# A table of electron affinity, band gap and ionisation energy for films that contain carbon

In this example we look at 8 films that contain carbon. For each of them the table gives the electron affinity, band gap and ionisation energy, all calculated with MS2 using VASP 6.6.1. Before these calculations, the crystal structures had already been relaxed with a different method, PBEsol.

| crystal | crystal structure | film | electron affinity (eV) | band gap (eV) | ionisation energy (eV) |
|---|---|---|---|---|---|
| Si3GeC2(010) | Cc | 10.1 Å | 4.8 | 0.2 | 4.96 |
| BC2N(110) | P222_1 | 5.1 Å | 4.0 | 1.8 | 5.78 |
| TiSiC2(11-20) | R3m | 9.5 Å | 3.3 | 0.9 | 4.28 |
| SiC(10-10) | P6_3mc | 8.0 Å, H-capped | 2.2 | 3.1 | 5.32 |
| KCSN(010) | – | 13 Å, S at the surface | 1.5 | 4.6 | 6.10 |
| K4SeC4S3N4(010) | – | 13 Å, Se at the surface | 1.6 | 4.5 | 6.06 |
| K4C4S3N4O(010) | – | 13 Å, O at the surface | 1.0 | 4.8 | 5.79 |
| K4TeC4S3N4(010) | – | 13 Å, Te at the surface | 1.7 | 4.0 | 5.73 |

Reading down the column, we find that the ionisation energy is highest for KCSN(010), at 6.10 eV, and lowest for TiSiC2(11-20), at 4.28 eV. As a rule of thumb for this table, a larger band gap mostly comes with a higher ionisation energy, even if not every pair of crystals follows it. An exception can be found in TiSiC2(11-20) and Si3GeC2(010). With 0.9 eV, TiSiC2(11-20) has a larger band gap than Si3GeC2(010) with 0.2 eV, yet its ionisation energy (4.28 eV) is lower than the ionisation energy of Si3GeC2(010) (4.96 eV). The mean ionisation energy is 4.85 eV for the 3 crystals that contain silicon and 5.89 eV for the crystals that remain.